## Results for crystals of space group P4mm: maximum zone-centre phonon frequency without LO shift and formation energy

This table collects calculated maximum zone-centre phonon frequency without LO shift and formation energy for 16 crystals of space group P4mm, obtained with PET-MAD-S 1.6 in UPET.

```
crystal      max. phonon at Γ, no LO shift (cm⁻¹)  formation energy (eV/atom)
Cs2Rb2BrCl3                                141.99                      -2.198
SnPbBr2F2                                  266.96                      -1.800
LaYGa4Pt4                                  240.00                      -1.052
Mg3Pb3Se4S2                                352.83                      -1.011
CsTlHBr                                    822.17                      -0.750
ZnSn2Pb3S6                                 338.03                      -0.563
LaYPt4Pb4                                  166.18                      -0.561
La2Pd3IrPb4                                176.90                      -0.517
Ti2TaAl10W3                                374.70                      -0.214
CdSn2Pb2Te5                                134.18                      -0.209
HgSn2Pb2Te5                                125.30                      -0.176
ZnSn2Pb2Te5                                152.35                      -0.162
BaPd2TeC                                   349.00                      -0.153
Sc2Cu3Ru3C2                                704.81                      -0.110
BeSn2Pb2Te5                                380.72                      -0.042
Sn3Sb5                                     154.69                       0.040
```

Of all entries, Sn3Sb5 has the highest formation energy, 0.040 eV/atom, and Cs2Rb2BrCl3 the lowest, -2.198 eV/atom. The data give no sign of a clear connection between maximum zone-centre phonon frequency without LO shift and formation energy. The mean formation energy is -1.583 eV/atom among the 3 crystals that contain bromine and -0.364 eV/atom among the others. Replacing one element by the next in its group does not move the formation energy in one direction: ZnSn2Pb2Te5 -0.162 eV/atom, CdSn2Pb2Te5 -0.209 eV/atom, HgSn2Pb2Te5 -0.176 eV/atom.